The table below lists the minimum optical phonon frequency, maximum zone-centre phonon frequency without LO shift, formation energy and mean nearest-neighbour distance of 14 crystals that contain titanium, all of which were calculated with MACE-MPA-0 in MACE.

<table>
<tr><th>crystal</th><th>min. optical phonon at Γ (cm⁻¹)</th><th>max. phonon at Γ, no LO shift (cm⁻¹)</th><th>formation energy (eV/atom)</th><th>mean nearest-neighbour distance (Å)</th></tr>
<tr><td>TiNiGe2 (Pmn2_1)</td><td>49.9</td><td>246.28</td><td>-0.34</td><td>2.464</td></tr>
<tr><td>Ti2CuRh (P4/mmm)</td><td>96.9</td><td>252.90</td><td>-0.41</td><td>2.666</td></tr>
<tr><td>TiAlRh2 (P4/mmm)</td><td>103.2</td><td>289.06</td><td>-0.94</td><td>2.642</td></tr>
<tr><td>TiRu2W (Pmma)</td><td>49.4</td><td>299.41</td><td>-0.30</td><td>2.601</td></tr>
<tr><td>Ti6GaPb (Pm-3)</td><td>92.3</td><td>302.56</td><td>-0.17</td><td>2.616</td></tr>
<tr><td>ZrTiSi2Ge2 (C2)</td><td>110.8</td><td>313.81</td><td>-0.46</td><td>2.656</td></tr>
<tr><td>La2TiAlSe6 (P4/mmm)</td><td>-61.4</td><td>314.74</td><td>-1.24</td><td>2.653</td></tr>
<tr><td>Ti2SnCN2 (P3m1)</td><td>82.9</td><td>527.21</td><td>-0.59</td><td>2.188</td></tr>
<tr><td>Zr2TiNbN4 (Pmmm)</td><td>52.5</td><td>533.20</td><td>-1.53</td><td>2.215</td></tr>
<tr><td>Zr2HfTiN4 (P4mm)</td><td>94.8</td><td>542.80</td><td>-1.74</td><td>2.195</td></tr>
<tr><td>ZrTiS2O2 (Cmmm)</td><td>-265.5</td><td>577.64</td><td>-2.11</td><td>2.200</td></tr>
<tr><td>Y3TiO6 (P-62m)</td><td>100.3</td><td>613.28</td><td>-3.41</td><td>2.060</td></tr>
<tr><td>Zr2TiSnO8 (I-42m)</td><td>90.3</td><td>706.12</td><td>-2.92</td><td>2.007</td></tr>
<tr><td>Ca2TiSnO6 (Amm2)</td><td>-35.3</td><td>765.12</td><td>-2.75</td><td>2.012</td></tr>
</table>

The two ends of the range of formation energy are Ti6GaPb, with the highest formation energy of -0.17 eV/atom, and Y3TiO6, with the lowest formation energy of -3.41 eV/atom. The formation energy and the maximum zone-centre phonon frequency without LO shift appear to be inversely linked, since a higher formation energy generally comes with a lower maximum zone-centre phonon frequency without LO shift in this set. An example that breaks the trend is Ti6GaPb, whose formation energy of -0.17 eV/atom is higher than the -0.41 eV/atom of Ti2CuRh, but whose maximum zone-centre phonon frequency without LO shift of 302.56 cm⁻¹ is higher than the 252.90 cm⁻¹ of Ti2CuRh. If the table is split into the 4 crystals that contain oxygen and the others, the mean formation energy is -2.80 eV/atom for the first group and -0.77 eV/atom for the second.

The negative numbers in the phonon table should be read as imaginary frequencies. Where they appear, the structure is not stable in the form we calculated.